The table lists 9 crystals of space group Cm. For each, it gives the Poisson's ratio, band gap, transverse speed of sound and Young's modulus. All values were calculated with PBE in the unnamed code.

| crystal | Poisson's ratio | band gap (eV) | transverse speed of sound (km/s) | Young's modulus (GPa) |
|---|---|---|---|---|
| Si2Ge4SnPb | 0.234 | 0.0 | 2.530 | 84 |
| Cd6TeSe2S3 | 0.351 | 0.4 | 1.735 | 41 |
| GePb4Te2Se3 | 0.349 | 0.5 | 1.194 | 28 |
| Al2Ga4As3P3 | 0.242 | 1.1 | 3.291 | 109 |
| K4Na2Al2As3P | 0.226 | 1.1 | 2.395 | 36 |
| ScAl2GaIn2N6 | 0.305 | 1.4 | 3.670 | 178 |
| Al2AsP | 0.257 | 1.5 | 3.801 | 109 |
| AlInP2 | 0.270 | 1.6 | 3.261 | 98 |
| AlGa5N6 | 0.248 | 2.0 | 4.401 | 266 |

Among these crystals, AlGa5N6 has the highest Young's modulus. GePb4Te2Se3 has the lowest one. The Young's modulus tends to follow the transverse speed of sound. Crystals whose transverse speed of sound is higher mostly have a Young's modulus that is higher. Not every pair fits. K4Na2Al2As3P has the higher transverse speed of sound, 2.395 km/s compared with 1.735 km/s for Cd6TeSe2S3. Its Young's modulus, 36 GPa, is lower than the 41 GPa of Cd6TeSe2S3. Consider the crystals that contain gallium. There are 3 of them. On average their Young's modulus is 184 GPa, against 66 GPa for the others.